Below are the distance to the site's neighbours, substitution energy and change in volume per atom for 8 silicon-doped crystals. All values come from PBEsol calculations that I ran in VASP.

| crystal | crystal structure | defect | mean distance to neighbours (Å) | substitution energy (eV) | change in volume (%) |
|---|---|---|---|---|---|
| Ag2SnPbSe4 | I-4 | Si-doped, cell of 32 atoms | 2.3031 | -0.22 | -2.3 |
| ZrHf3O8 | Pmm2 | Si-doped, cell of 24 atoms | 1.6904 | 3.01 | -1.0 |
| CaAl9CoAu | P-6m2 | Si-doped, cell of 24 atoms | 2.7412 | 0.54 | -0.7 |
| Al5Mo | P6_322 | Si-doped, cell of 36 atoms | 2.7673 | 0.38 | -0.5 |
| RuAs2 | Pnnm | Si-doped, cell of 24 atoms | 2.4416 | 0.67 | -0.4 |
| InP | rock salt | Si-doped, cell of 32 atoms | 2.7906 | 0.95 | 0.6 |
| NaPN2 | I-42d | Si-doped, cell of 32 atoms | 1.7223 | 0.84 | 1.9 |
| Al3BAs4 | Amm2 | Si-doped, cell of 32 atoms | 2.4825 | -0.82 | 2.5 |

Si-doped ZrHf3O8 has the highest substitution energy in the table, at 3.01 eV, and Si-doped Al3BAs4 the lowest substitution energy, at -0.82 eV. Distance to the site's neighbours and substitution energy do not appear to be related in any obvious way here. I split the table into the 3 crystals that contain aluminium and the remainder. The mean substitution energy is 0.03 eV in the first group and 1.05 eV in the second. The distance to the site's neighbours of Si-doped ZrHf3O8, 1.6904 Å, is close to that of Si-doped NaPN2, 1.7223 Å. Their substitution energies are not close: 3.01 eV for Si-doped ZrHf3O8 and 0.84 eV for Si-doped NaPN2. Defect energies are given for neutral defects, with atoms exchanged with the pure elements.